# Crystals of two elements and their calculated longitudinal speed of sound and elastic constant C11

The following table gives longitudinal speed of sound and elastic constant C11 for 16 crystals of two elements. The values were obtained from SevenNet-l3i5+D3(BJ) calculations performed with SevenNet 0.13.0.

| crystal | structure | longitudinal speed of sound (km/s) | C11 (GPa) |
|---|---|---|---|
| Sc2Te3 | R-3m | 3.03 | 54.44 |
| Mg3Bi2 | P-3m1 | 3.17 | 54.93 |
| Mg3Sb2 | P-3m1 | 4.02 | 65.47 |
| HgS | P6_3mc | 3.08 | 71.44 |
| SrTe | rock salt | 3.47 | 80.32 |
| InAs | wurtzite | 3.85 | 83.65 |
| SrSe | rock salt | 4.08 | 100.29 |
| Mg3As2 | P-3m1 | 5.04 | 102.66 |
| SrS | rock salt | 4.95 | 113.57 |
| ZnO | P4_2/mnm | 5.49 | 134.77 |
| InN | zinc blende | 5.30 | 161.37 |
| ZnO | wurtzite | 5.80 | 191.00 |
| GaN | zinc blende | 7.02 | 242.17 |
| ZrO2 | P4_2/nmc | 6.54 | 338.54 |
| SiC | P6_3mc | 10.88 | 399.24 |
| SiC | wurtzite | 10.93 | 401.40 |

Crystals with a higher longitudinal speed of sound tend to have a higher elastic constant C11 as well. The tendency does not hold for Mg3Sb2 and SrTe. Although Mg3Sb2 has a higher longitudinal speed of sound (4.02 km/s, against 3.47 km/s for SrTe), its elastic constant C11 of 65.47 GPa is lower than the 80.32 GPa of SrTe. In terms of longitudinal speed of sound, SiC (wurtzite) (10.93 km/s) and Sc2Te3 (3.03 km/s) mark the two ends of the range.